**Effective electron mass and band gap of crystals that contain magnesium**

Each row is one of 9 crystals that contain magnesium, and the columns give its effective electron mass and band gap as calculated with r2SCAN using GPAW. All structures had first been relaxed with a separate method, PBE.

```json
[
  {"crystal": "MgZnF4", "structure": "Cmmm", "electron mass (mₑ)": 0.52, "band gap (eV)": 5.555},
  {"crystal": "Mg2GeO4", "structure": "P-3m1", "electron mass (mₑ)": 0.39, "band gap (eV)": 4.024},
  {"crystal": "Mg2TaAlO6", "structure": "Fm-3m", "electron mass (mₑ)": 0.34, "band gap (eV)": 2.395},
  {"crystal": "CsMgCl3", "structure": "P6_3/mmc", "electron mass (mₑ)": 0.39, "band gap (eV)": 5.886},
  {"crystal": "Mg4ZnSe5", "structure": "I4/m", "electron mass (mₑ)": 0.34, "band gap (eV)": 1.517},
  {"crystal": "Mg4ZnO5", "structure": "I4/m", "electron mass (mₑ)": 0.35, "band gap (eV)": 3.879},
  {"crystal": "CsRbMg2Cl6", "structure": "P-6m2", "electron mass (mₑ)": 0.40, "band gap (eV)": 5.779},
  {"crystal": "SrMgTaAlO6", "structure": "F-43m", "electron mass (mₑ)": 0.40, "band gap (eV)": 2.751},
  {"crystal": "MgZn3O4", "structure": "Amm2", "electron mass (mₑ)": 0.25, "band gap (eV)": 1.697}
]
```

There is a clear tendency in the table. Crystals whose effective electron mass is larger usually have a band gap that is larger. CsMgCl3 and MgZnF4 break the rule: MgZnF4 has a larger effective electron mass (0.52 mₑ against 0.39 mₑ) and still a smaller band gap (5.555 eV against 5.886 eV).

Mean band gap: 2.949 eV for the 5 crystals that contain oxygen, 4.684 eV for all others. The largest band gap in the table belongs to CsMgCl3 (5.886 eV), the smallest to Mg4ZnSe5 (1.517 eV).